We worked through 10 crystals that contain germanium in SevenNet 0.13.0, computing the longitudinal speed of sound, volume per atom, Poisson's ratio and Debye temperature of each with SevenNet-l3i5+D3(BJ), and the results went into the table below.

| crystal | structure | longitudinal speed of sound (km/s) | volume per atom (Å³) | Poisson's ratio | elastic Debye temperature (K) |
|---|---|---|---|---|---|
| TiGe2O6 | C2 | 3.497 | 15.1 | 0.2096 | 281.9 |
| Na2GeO2 | P2_12_12_1 | 4.807 | 14.6 | 0.2188 | 388.8 |
| Li8GeO6 | R-3 | 7.854 | 8.0 | 0.2313 | 767.2 |
| Si2GeSnO8 | Cmm2 | 8.651 | 9.3 | 0.2498 | 784.7 |
| Si4GeC5 | R3m | 9.999 | 10.6 | 0.2556 | 861.8 |
| Si11GeN16 | P1 | 10.656 | 10.6 | 0.2614 | 911.9 |
| Li2AlGaGe2 | R3m | 5.247 | 17.5 | 0.3090 | 353.7 |
| MgCdGe2O6 | R3 | 6.590 | 10.7 | 0.3117 | 521.0 |
| Zn2GePbP4 | I-4 | 4.386 | 21.8 | 0.3442 | 256.0 |
| Zr2NiPtGe2 | P-4m2 | 4.822 | 18.1 | 0.3740 | 276.8 |

The largest volume per atom in the table belonged to Zn2GePbP4 (21.8 Å³), and the smallest volume per atom belonged to Li8GeO6 (8.0 Å³). When we lined up Debye temperature against volume per atom, the crystals with a higher Debye temperature mostly had a smaller volume per atom, though not in every case.

Take Si11GeN16 and Li8GeO6. Si11GeN16 had a higher Debye temperature (911.9 K vs. 767.2 K) but a larger volume per atom (10.6 Å³ vs. 8.0 Å³), which went against the trend. The 3 crystals that contain silicon had a mean volume per atom of 10.2 Å³, compared with 15.1 Å³ for the others.